Here we give the formation energy, lattice parameter a and density for 9 crystals of space group Fm-3m. These are calculated values, obtained with PBE+D3(BJ) in SIESTA 5.4.2. The mean atomic mass depends only on the formula, so it is not a result of the calculations.

\begin{tabular}{lrrrr}
\hline
crystal & formation energy (eV/atom) & a (Å) & mean atomic mass (u) & density (g/cm³) \\
\hline
Sr6SnPbO2 & -1.692 & 10.26 & 88.4 & 5.437 \\
Ba2NaClO6 & -1.559 & 8.07 & 42.9 & 5.415 \\
Cs2InAgF6 & -2.549 & 9.15 & 60.2 & 5.232 \\
Cs2AgBiI6 & -1.255 & 12.12 & 134.4 & 5.017 \\
Cs2InAgI6 & -1.312 & 11.85 & 125.0 & 4.995 \\
Cs2AgBiBr6 & -1.446 & 11.36 & 106.2 & 4.807 \\
Cs2InAgBr6 & -1.522 & 11.07 & 96.8 & 4.744 \\
NaSr2ClO6 & -1.582 & 7.78 & 33.0 & 4.659 \\
Cs2InAgCl6 & -1.683 & 10.55 & 70.1 & 3.971 \\
\hline
\end{tabular}

Cs2AgBiI6 has the highest formation energy in the set, at −1.255 eV/atom, while the lowest formation energy belongs to Cs2InAgF6, at −2.549 eV/atom. Where the formation energy is higher, the lattice parameter a is usually larger too. Ba2NaClO6 goes against the trend when set beside Sr6SnPbO2. Its formation energy is higher, −1.559 eV/atom against −1.692 eV/atom, while its lattice parameter a is smaller, 8.07 Å against 10.26 Å. The tendency fails for NaSr2ClO6 and Cs2InAgF6 as well. Although NaSr2ClO6 is the one with the higher formation energy, at −1.582 eV/atom versus −2.549 eV/atom, its lattice parameter a of 7.78 Å is smaller than the 9.15 Å of Cs2InAgF6.